## Computed elastic constant C44, effective hole mass and basal-plane lattice thermal conductivity at 300 K for a set of crystals of three elements

Listed below are 10 crystals of three elements together with their elastic constant C44, effective hole mass and basal-plane lattice thermal conductivity at 300 K, as calculated with PBEsol in VASP.

```
crystal           C44 (GPa)  hole mass (mₑ)  basal-plane lattice thermal conductivity at 300 K (W/(m K))
KSnAs (P6_3mc)           16           0.304                                                         3.19
ZnHgS2 (P-4m2)           33           0.159                                                         4.18
Zn3Te2S (P3m1)           22           0.185                                                         7.49
MgZnTe2 (P3m1)           12           0.297                                                         7.78
MgZn2Te3 (I-4m2)         24           0.248                                                        12.51
Al3InP4 (I-42m)          55           0.312                                                        25.84
Al4Sb3As (R3m)           27           0.180                                                        28.04
AlInO3 (R3m)            105           4.322                                                        30.50
Al3GaSb4 (I-42m)         37           0.139                                                        32.02
ZnGeN2 (I-42d)          142           0.405                                                        61.65
```

The elastic constant C44 and the basal-plane lattice thermal conductivity at 300 K broadly go together: where the elastic constant C44 is higher, the basal-plane lattice thermal conductivity at 300 K is usually higher as well. One exception is ZnHgS2: its elastic constant C44 of 33 GPa is higher than that of MgZnTe2 (12 GPa), but its basal-plane lattice thermal conductivity at 300 K, 4.18 W/(m K), is lower than the 7.78 W/(m K) of MgZnTe2. The basal-plane lattice thermal conductivity at 300 K spans a range from 3.19 W/(m K) for KSnAs to 61.65 W/(m K) for ZnGeN2. For the 3 crystals that contain tellurium, the basal-plane lattice thermal conductivity at 300 K averages 9.26 W/(m K). The other crystals in the table average 26.49 W/(m K).